This entry records the volume per atom and Young's modulus of 10 crystals of three elements. The values came from MACE-MPA-0 calculations run in MACE 0.3.16.

```
crystal     structure  volume per atom (Å³)  Young's modulus (GPa)
TaMo3C4         Pm-3m                10.678                    400
HfV3O8           Immm                10.960                    238
TaCo4W          F-43m                12.356                    240
Zn4CuO5          Imm2                12.363                     86
Al4Ni3Pt           Pm                12.905                    161
Co3Ni2Si10       C2/m                13.103                    182
Al5NiCu4           Cm                13.758                    169
Fe3Pd4Pt       P4/mmm                14.486                    196
Al3CuAg          P3m1                16.569                     64
K2AgBi           Cmcm                36.644                     23
```

Of the crystals in the table, K2AgBi had the largest volume per atom (36.644 Å³) and TaMo3C4 the smallest volume per atom (10.678 Å³). The table showed a tendency for the volume per atom to be smaller in crystals whose Young's modulus was higher. One case ran the other way: Fe3Pd4Pt, with the higher Young's modulus (196 GPa against 86 GPa for Zn4CuO5), had a volume per atom of 14.486 Å³, larger than the 12.363 Å³ of Zn4CuO5.